### Computed densities of states near the Fermi level of selected crystals of three elements

Using PySCF 2.15.1 at the PW91 level, we calculated the densities of states near the Fermi level of 9 crystals of three elements. The values are listed below. Before these calculations, all structures were relaxed using PBE+D3(BJ). No calculation was needed for the mean atomic mass, which is obtained from the formula.

| crystal | structure | mean atomic mass (u) | DOS within 0.2 eV of the Fermi level (states/eV per atom) |
|---|---|---|---|
| ReMoSe4 | P-6m2 | 100 | 0.560 |
| ReMoS4 | P-6m2 | 68 | 0.580 |
| MoPI | P-6m2 | 85 | 0.685 |
| ReMoTe4 | P-6m2 | 132 | 0.532 |
| ZnGeN2 | P-6m2 | 42 | 0.400 |
| V2Te3Se | P3m1 | 94 | 0.343 |
| TaMoS4 | P-6m2 | 68 | 0.386 |
| TaSnS4 | P-6m2 | 71 | 0.466 |
| TaNbS4 | P-6m2 | 67 | 0.805 |

The mean atomic mass and the density of states near the Fermi level do not appear to be related in any clear way for these crystals. ReMoS4 and TaNbS4 have nearly the same mean atomic mass (68 u and 67 u), but clearly different values of density of states near the Fermi level: 0.580 states/eV per atom and 0.805 states/eV per atom.